Table of mean nearest-neighbour distance and estimated Vickers hardness for crystals of 5 elements

For 11 crystals of 5 elements, the mean nearest-neighbour distance and estimated Vickers hardness were calculated with SevenNet-0 using SevenNet 0.13.0, and the results are collected below. The mean atomic mass was obtained from the formula of each crystal, not calculated.

| crystal | structure | mean nearest-neighbour distance (Å) | estimated Vickers hardness (GPa) | mean atomic mass (u) |
|---|---|---|---|---|
| Ga3InSb2AsP | Cm | 2.52 | 2.72 | 84.18 |
| Al3In3Sb2As3P | P31m | 2.54 | 2.92 | 77.06 |
| Al2In4SbAs4P | P1 | 2.53 | 3.04 | 80.47 |
| Al3In3SbAs4P | Cm | 2.50 | 3.36 | 73.15 |
| Al3In3SbAs3P2 | P31m | 2.51 | 3.42 | 69.49 |
| Al5InSbAs4P | Cm | 2.47 | 4.01 | 58.51 |
| Al3GaSbAs2P | Pm | 2.46 | 4.14 | 56.66 |
| Al3GaIn2P3N3 | Cm | 2.08 | 4.41 | 42.94 |
| Al3GaIn2P5N | P31m | 2.25 | 4.58 | 45.77 |
| Al10GaInP6N6 | P1 | 2.07 | 5.45 | 30.18 |
| Al3GaIn2P2N4 | P1 | 2.05 | 5.81 | 41.52 |

The highest estimated Vickers hardness in the table belongs to Al3GaIn2P2N4 (5.81 GPa), the lowest estimated Vickers hardness to Ga3InSb2AsP (2.72 GPa). Crystals with a higher mean atomic mass tend to have a lower estimated Vickers hardness. The trend does not hold for Al2In4SbAs4P and Al3In3Sb2As3P, among others: Al2In4SbAs4P has the higher mean atomic mass of the two (80.47 u against 77.06 u) but a higher estimated Vickers hardness (3.04 GPa against 2.92 GPa). The 7 crystals that contain antimony have a mean estimated Vickers hardness of 3.37 GPa, the others one of 5.06 GPa.